We calculate the volume per atom, minimum optical phonon frequency, maximum zone-centre phonon frequency without LO shift and formation energy of 8 crystals that contain zirconium. We use SevenNet-l3i5 and run the calculations in SevenNet. The table below shows the results.

```
crystal,structure,volume per atom (Å³),min. optical phonon at Γ (cm⁻¹),"max. phonon at Γ, no LO shift (cm⁻¹)",formation energy (eV/atom)
ZrTiSi2,Pmn2_1,16.5,142,412,-0.8398
ZrTaNb2N4,P3m1,11.2,92,718,-1.2518
Zr2HfGeS8,P-42m,20.5,63,340,-1.0425
Zr6In2Ni,P-62m,21.8,58,204,-0.2887
Sr2ZrHfO6,Pmm2,14.6,46,746,-3.2791
ZrSnPb2O6,Pm,14.8,-53,660,-1.9067
Zr3SnPb2O9,P4/mmm,14.9,-160,724,-2.3399
SrZrTi2O6,R32,11.9,-197,547,-2.9241
```

As a rule, a higher maximum zone-centre phonon frequency without LO shift comes with a smaller volume per atom. The rule is a tendency, not a law. An exception is Zr3SnPb2O9 against SrZrTi2O6: Zr3SnPb2O9 has the higher maximum zone-centre phonon frequency without LO shift of the two (724 cm⁻¹ against 547 cm⁻¹), yet its volume per atom of 14.9 Å³ is larger than that of SrZrTi2O6 (11.9 Å³).

We see the same break with Sr2ZrHfO6 and ZrTaNb2N4. For Sr2ZrHfO6, the maximum zone-centre phonon frequency without LO shift is 746 cm⁻¹ and the volume per atom is 14.6 Å³. For ZrTaNb2N4, the maximum zone-centre phonon frequency without LO shift is 718 cm⁻¹ and the volume per atom is 11.2 Å³. So Sr2ZrHfO6 has the higher maximum zone-centre phonon frequency without LO shift, yet its volume per atom is larger. The mean volume per atom is 14.1 Å³ for the 4 crystals that contain oxygen and 17.5 Å³ for all others. Zr6In2Ni has the largest volume per atom in the table, at 21.8 Å³. ZrTaNb2N4 has the smallest, at 11.2 Å³. A negative entry here does not describe a real negative frequency. It represents an imaginary frequency. When one appears, the structure is not stable in this form. These calculations do not show whether all of these crystals can be made. Some of them exist only on paper.